## Table of lattice parameter b, lattice parameter a and formation energy for crystals of space group P2/m that contain nitrogen

For 11 crystals of space group P2/m that contain nitrogen, the lattice parameter b, lattice parameter a and formation energy were calculated with PBEsol using VASP 6.6.1, and the results are collected in the table below.

| crystal | b (Å) | a (Å) | formation energy (eV/atom) |
|---|---|---|---|
| SrCaN | 3.680 | 6.3601 | -0.743 |
| ScAlGaInN4 | 3.087 | 5.3258 | -0.787 |
| YAl2GaN4 | 3.086 | 5.2267 | -1.045 |
| Hf3Mo3CN5 | 3.121 | 5.3879 | -1.073 |
| V6CN5 | 2.889 | 4.9981 | -1.094 |
| Ti8CN3 | 3.031 | 4.9266 | -1.294 |
| ZrNb7N8 | 3.105 | 5.3983 | -1.314 |
| YSc4BN6 | 3.060 | 5.5484 | -1.329 |
| Ti7MoN8 | 2.980 | 5.1703 | -1.765 |
| Ti6CN5 | 2.983 | 5.1733 | -1.798 |
| YSc7N8 | 3.199 | 5.5430 | -2.040 |

There is a broad tendency for a larger lattice parameter b to go with a larger lattice parameter a. For Hf3Mo3CN5 and YSc4BN6 the pattern is reversed: Hf3Mo3CN5 has the larger lattice parameter b (3.121 Å vs 3.060 Å) but the smaller lattice parameter a (5.3879 Å vs 5.5484 Å). The comparison of Ti8CN3 with Ti7MoN8 also runs counter to the trend. With 3.031 Å, Ti8CN3 has the larger lattice parameter b (the value for Ti7MoN8 is 2.980 Å), but its lattice parameter a of 4.9266 Å is smaller than the 5.1703 Å obtained for Ti7MoN8. In terms of lattice parameter b, the extremes are SrCaN (3.680 Å) and V6CN5 (2.889 Å).